In this section we compare 11 films that contain gallium. With r2SCAN in VASP, we calculate their electron affinity and minimum direct gap, which the table lists.

| crystal | crystal structure | film | electron affinity (eV) | minimum direct gap (eV) |
|---|---|---|---|---|
| Y2GaInN4(11-20) | R-3m | 8.4 Å | 2.741 | 1.1 |
| Al3GaIn2As3P3(010) | Cm | 6.1 Å | 4.636 | 0.9 |
| Ga2InB2Sb5(11-20) | R3m | 8.2 Å | 4.295 | 0.6 |
| GaIn4P5(11-20) | R3m | 8.2 Å | 3.841 | 1.7 |
| GaIn3Te4(100) | I-42m | 4.1 Å | 4.315 | 0.9 |
| Al5GaN6(10-10) | P31m | 9.4 Å | 2.654 | 3.4 |
| Al2GaSb3(11-20) | P3m1 | 4.3 Å | 3.668 | 1.7 |
| GaAlAs2(100) | Pmn2_1 | 10.1 Å | 4.278 | 1.1 |
| Al2GaInN4(100) | I-4 | 4.5 Å | 3.458 | 1.1 |
| GaIn2AsP2(010) | Imm2 | 18.4 Å | 4.003 | 1.2 |
| GaAs(110) | zinc blende | 12.1 Å | 3.966 | 1.4 |

- The electron affinity ranges from 2.654 eV for Al5GaN6(10-10) up to 4.636 eV for Al3GaIn2As3P3(010).
- Crystals with a larger electron affinity tend to have a smaller minimum direct gap.
- Compared with Y2GaInN4(11-20), GaIn4P5(11-20) goes against the trend. It has a larger electron affinity, 3.841 eV instead of 2.741 eV, and still its minimum direct gap of 1.7 eV is larger than the 1.1 eV of Y2GaInN4(11-20).
- Averaged over the 3 crystals that contain nitrogen, the electron affinity is 2.951 eV. For the remaining crystals, the mean is 4.125 eV.